### Mean nearest-neighbour distance, minimum direct gap and isotopically pure lattice thermal conductivity at 300 K of crystals that contain carbon

The mean nearest-neighbour distance, minimum direct gap and isotopically pure lattice thermal conductivity at 300 K given here for 9 crystals that contain carbon were obtained by calculation, using r2SCAN as implemented in VASP. The column with the mean atomic mass is derived from the formula of each crystal rather than calculated.

```
crystal,structure,mean nearest-neighbour distance (Å),minimum direct gap (eV),"lattice thermal conductivity at 300 K, single isotopes (W/(m K))",mean atomic mass (u)
LiAlC2O6,R-3,1.44,6.0,11.9,15.39
CsAlC2O6,R-3,1.52,5.5,3.7,27.99
Na2CO3,P6_3/mcm,1.66,5.4,4.6,17.66
ZnCN2,R-3m,1.46,3.8,5.3,26.35
Al2CO,I-42d,1.92,2.7,42.5,20.49
Si7PbC8,F-43m,1.91,1.9,126.6,31.24
Si7GeC8,F-43m,1.89,1.8,262.4,22.83
Al2CO,P-4m2,1.92,1.8,54.3,20.49
Si7C,I-42m,2.10,0.6,102.4,26.08
```

Crystals with a higher isotopically pure lattice thermal conductivity at 300 K mostly have a smaller minimum direct gap, though not in every case. Compare LiAlC2O6 with Na2CO3. Although LiAlC2O6 has the higher isotopically pure lattice thermal conductivity at 300 K (11.9 W/(m K), against 4.6 W/(m K) for Na2CO3), its minimum direct gap of 6.0 eV is larger than the 5.4 eV of Na2CO3.

The isotopically pure lattice thermal conductivity at 300 K ranges from 3.7 W/(m K) for CsAlC2O6 to 262.4 W/(m K) for Si7GeC8. The mean isotopically pure lattice thermal conductivity at 300 K is 163.8 W/(m K) for the 3 crystals that contain silicon and 20.4 W/(m K) for all the others.